Point defects in crystals that contain carbon: calculated defect formation energy, maximum shift of a host atom and density of states near the Fermi level

The table below lists defect formation energy, maximum shift of a host atom and density of states near the Fermi level for 12 point defects in crystals that contain carbon. All values were calculated with r2SCAN in the unnamed plane-wave code.

```
crystal	crystal structure	defect	defect formation energy (eV)	max. shift of a host atom (Å)	DOS within 0.4 eV of the Fermi level (states/eV per atom)
Nb2Si3C5	P3m1	C vacancy (site 2 of 5), cell of 39 atoms	1.95	0.24	0.34
WSiC2	P3m1	Si-on-W antisite (site 2 of 3), cell of 48 atoms	-0.79	0.16	0.32
Hf3GaC	Cmcm	Hf-on-Ga antisite, cell of 30 atoms	2.84	0.13	0.50
Zr2CN	P4/mmm	Zr vacancy (next to 2 C and 4 N), cell of 31 atoms	4.92	0.13	0.19
TaNbC2	R-3m	C vacancy, cell of 27 atoms	0.53	0.11	0.35
Nb6BC3	Amm2	C vacancy (next to 1 B), cell of 29 atoms	1.16	0.08	0.38
Hf4TiC5	R-3m	C vacancy (site 2 of 3), cell of 39 atoms	1.72	0.08	0.16
HfTi5W2C8	C2/m	W vacancy, cell of 31 atoms	4.13	0.08	0.22
Ti4TaC4	I4/m	H interstitial, cell of 37 atoms	-0.61	0.06	0.35
Nb2GaC	P6_3/mmc	Ga-on-Nb antisite, cell of 32 atoms	3.20	0.06	0.38
Ti2AlC	P6_3/mmc	Al-on-Ti antisite, cell of 32 atoms	1.86	0.03	0.37
TiTaC2	R-3m	Ti-on-Ta antisite, cell of 28 atoms	-0.65	0.02	0.27
```

Here the maximum shift of a host atom and the defect formation energy appear largely unrelated.

Energies are given for neutral defects, where atoms are exchanged with the pure elements.